The minimum direct gaps of crystals of space group I4mm that contain oxygen

This table collects 13 crystals of space group I4mm that contain oxygen together with their minimum direct gaps. The values come from calculations with HSE06, run in VASP. Before these calculations, the crystal structures had been relaxed with a different method, r2SCAN. One column is different from the rest: the mean atomic mass follows from the formula and is not a calculated result.

| crystal | minimum direct gap (eV) | mean atomic mass (u) |
|---|---|---|
| Ba3HfGeO7 | 4.33 | 64.6 |
| LaLuMgO4 | 4.49 | 57.5 |
| Sr3HfSnO7 | 5.09 | 56.0 |
| Ba3HfSnO7 | 4.76 | 68.4 |
| LaScZnO4 | 3.32 | 44.7 |
| LaScCdO4 | 3.21 | 51.5 |
| CaLaScO4 | 3.96 | 41.1 |
| TiWO5 | 1.92 | 44.5 |
| Ca3HfTiO7 | 3.66 | 38.2 |
| LaMgScO4 | 4.44 | 38.9 |
| Sr3HfGeO7 | 4.84 | 52.2 |
| W3MoO12 | 1.45 | 52.5 |
| Ca3HfGeO7 | 5.12 | 40.3 |

In this table, the minimum direct gap and the mean atomic mass are not related in any clear way. Keep in mind that calculations like these don't tell us whether all of these crystals can actually be made. Some of them exist only on paper.